# Crystals that contain lanthanum: degree of spin polarisation near the Fermi level, density of states near the Fermi level and maximum atomic spin moment

All values in the table were calculated with MS2 using VASP. They cover the degree of spin polarisation near the Fermi level, density of states near the Fermi level and maximum atomic spin moment of 11 crystals that contain lanthanum. The structures used here come from an earlier relaxation with PBEsol.

```
crystal                    degree of spin polarisation (%)  DOS within 0.2 eV of the Fermi level (states/eV per atom)  max. spin moment of an atom (μB)
LaFe2Pb2 (I4/mmm)                                       29                                                       0.61                               2.8
LaNi5 (P6/mmm)                                          52                                                       0.66                               0.5
LaFeO3 (cubic perovskite)                              100                                                       0.73                               0.8
LaVO3 (cubic perovskite)                               100                                                       0.56                               1.7
La2TiGaO6 (P4/mmm)                                      62                                                       0.27                               0.5
La2VFeS6 (Fm-3m)                                        99                                                       0.72                               1.3
La2VCuO6 (P4/mmm)                                       69                                                       0.29                               1.0
La2VNiO6 (P4/mmm)                                      100                                                       0.24                               1.4
La2AlRuO6 (I4/m)                                        97                                                       0.34                               0.7
LaCo5 (P6/mmm)                                          75                                                       1.19                               1.6
KLaHfFeO6 (F-43m)                                      100                                                       0.35                               1.6
```

The density of states near the Fermi level does not follow the maximum atomic spin moment in any clear way.